The table below lists the volume per atom and band gap of 8 crystals that contain oxygen, as calculated with rVV10 in VASP 6.6.1. It should be kept in mind that the mean atomic mass depends only on the formula and is not a computed result.

```
crystal,structure,volume per atom (Å³),mean atomic mass (u),band gap (eV)
CuSnO2,Cm,15.41,53.56,0.000
PtSO,P3m1,14.81,81.05,0.590
PbTiO3,P4mm,13.52,60.61,1.829
SrCaHfAlO6,F-43m,12.44,42.92,0.000
Ga2O3,C2/m,11.11,37.49,1.709
H6C14SN2OF2,P-1,10.77,11.09,0.222
Ti2SiGeO8,I-4m2,10.46,27.04,2.550
NiCuH4O4,P-1,8.06,19.03,0.260
```

Crystals with a higher mean atomic mass are generally found to have a larger volume per atom as well, although the trend is not followed in every case. An exception to this is found in PtSO and CuSnO2. The mean atomic mass of PtSO is higher (81.05 u against 53.56 u), yet its volume per atom is smaller, at 14.81 Å³ compared with 15.41 Å³. The volume per atom ranges from 8.06 Å³ for NiCuH4O4 to 15.41 Å³ for CuSnO2.